The lattice parameters a of crystals of space group P2

For 8 crystals of space group P2, the lattice parameters a were calculated with SevenNet-l3i5+D3(BJ), using SevenNet, and are collected in the table below. Note on the mass column: these values follow from the formulas and are not calculated results.

```
crystal    mean atomic mass (u)   a (Å)
SiGeSnAs4                 74.16  5.3830
ZrSiO4                    30.55  5.9312
HfTiCl8                   51.00  6.0513
VSbBr8                    81.19  6.3091
HfTiI8                   124.16  6.8771
ZrSn3O8                   47.95  4.8560
HfTiBr8                   86.56  6.4159
HfTiF8                    37.83  4.9451
```

Of the crystals in the table, HfTiI8 has the largest lattice parameter a (6.8771 Å) and ZrSn3O8 has the smallest lattice parameter a (4.8560 Å). There is a general trend in the table. When the mean atomic mass is higher, the lattice parameter a is in most cases larger as well. An exception can be seen in ZrSn3O8 and ZrSiO4. With a mean atomic mass of 47.95 u against 30.55 u, ZrSn3O8 has the higher mean atomic mass, and still its lattice parameter a is smaller: 4.8560 Å against 5.9312 Å for ZrSiO4.